### Crystals that contain gallium: calculated density, band gap and mean nearest-neighbour distance

Below we give the density, band gap and mean nearest-neighbour distance for 20 crystals that contain gallium, as calculated with r2SCAN in GPAW 26.7.0. We obtain the mean atomic mass from the chemical formula, not from the calculations.

| crystal | density (g/cm³) | band gap (eV) | mean atomic mass (u) | mean nearest-neighbour distance (Å) |
|---|---|---|---|---|
| GaAuHg2Te4 (I-4) | 7.476 | 0.00 | 147 | 2.71 |
| LaGa2Pt3 (P6/mmm) | 13.009 | 0.00 | 144 | 2.69 |
| CeGa2Pd2 (P4/nmm) | 8.644 | 0.00 | 98 | 2.65 |
| Ga2CdSnAs4 (I-42m) | 5.465 | 0.23 | 84 | 2.52 |
| Ga4SbAs3 (Pmm2) | 5.350 | 0.52 | 78 | 2.48 |
| AlGaSbAs (Pmm2) | 4.705 | 0.49 | 73 | 2.53 |
| Ga2Cu (CdI2 type) | 7.514 | 0.00 | 68 | 2.55 |
| Ga4SiGeSe2 (I-4) | 4.736 | 1.16 | 67 | 2.44 |
| Ga2In2AsP3 (Amm2) | 4.721 | 1.01 | 67 | 2.44 |
| Ga3BAs4 (P-43m) | 5.298 | 0.81 | 65 | 2.27 |
| LiGa2Pd (Pm-3m) | 7.189 | 0.00 | 63 | 2.65 |
| Ga2AsP (Pmn2_1) | 4.698 | 1.55 | 61 | 2.39 |
| MnGaNi2 (Heusler) | 8.337 | 0.00 | 61 | 2.50 |
| K2GaAuCl6 (Fm-3m) | 3.591 | 0.00 | 56 | 2.65 |
| Al2GaAs2P (P3m1) | 3.811 | 1.64 | 51 | 2.42 |
| GaCuS2 (P4/mmm) | 5.196 | 0.00 | 49 | 2.48 |
| MgTi2Ga (I-4m2) | 4.606 | 0.00 | 47 | 2.77 |
| GaAlN2 (R3m) | 4.670 | 3.21 | 31 | 1.91 |
| GaAlN2 (P3m1) | 4.670 | 3.39 | 31 | 1.91 |
| GaAl3N4 (P3m1) | 3.984 | 3.93 | 26 | 1.90 |

The band gap and the mean nearest-neighbour distance run in opposite directions: where the band gap is larger, the mean nearest-neighbour distance is usually smaller. One exception is AlGaSbAs: its band gap is larger than that of GaCuS2 (0.49 eV against 0.00 eV), yet its mean nearest-neighbour distance is larger (2.53 Å against 2.48 Å). The 3 crystals that contain nitrogen have a mean band gap of 3.51 eV, and the remaining ones a mean band gap of 0.44 eV.